## Calculated minimum direct gap, electron affinity and ionisation energy of films that contain selenium

For 15 films that contain selenium, minimum direct gap, electron affinity and ionisation energy were calculated with HSE06@PBE using GPAW 26.7.0. The results are given below. Relaxation of the structures had been done separately with PBE.

| crystal | crystal structure | film | minimum direct gap (eV) | electron affinity (eV) | ionisation energy (eV) |
|---|---|---|---|---|---|
| MgCdSe2(11-20) | P3m1 | 8.6 Å | 2.85 | 3.809 | 6.7 |
| BiSeCl(001) | Pnma | 11.7 Å | 2.41 | 4.159 | 6.5 |
| ZnCdSe2(11-20) | R3m | 4.2 Å | 2.95 | 3.518 | 6.5 |
| SnSeS(110) | Imma | 13.5 Å | 1.21 | 5.210 | 6.4 |
| GaAgSe2(110) | I-42d | 8.6 Å | 2.23 | 4.179 | 6.4 |
| ZnCd2SeS2(010) | Imm2 | 6.2 Å | 2.39 | 3.911 | 6.3 |
| ZnCdTeSe(11-20) | P3m1 | 8.7 Å | 2.33 | 3.781 | 6.1 |
| PtSnSe4(110) | Imma | 10.9 Å | 0.94 | 5.123 | 6.0 |
| Ga2Se3(010) | Cc | 12.0 Å | 2.11 | 3.905 | 6.0 |
| Bi2SeO2(101) | I4/mmm | 7.5 Å | 2.60 | 2.863 | 5.4 |
| NaBiSe2(001) | Fd-3m | 12.1 Å | 2.32 | 3.252 | 5.3 |
| MgSe(110) | rock salt | 5.8 Å | 0.98 | 4.183 | 5.2 |
| Cs3RbK2Au6Se6(010) | – | 11 Å, K at the surface | 2.39 | 2.337 | 4.7 |
| Pb3Te2Se(10-10) | P-3m1 | 3.9 Å | 0.91 | 3.940 | 4.5 |
| BaSe(110) | rock salt | 14.1 Å | 2.67 | 1.942 | 4.5 |

The largest minimum direct gap in the table belongs to ZnCdSe2(11-20) (2.95 eV), the smallest to Pb3Te2Se(10-10) (0.91 eV). Crystals with a larger electron affinity tend to have a smaller minimum direct gap. MgCdSe2(11-20) and Cs3RbK2Au6Se6(010) do not follow this tendency. MgCdSe2(11-20) has the larger electron affinity (3.809 eV against 2.337 eV), but its minimum direct gap is larger (2.85 eV against 2.39 eV).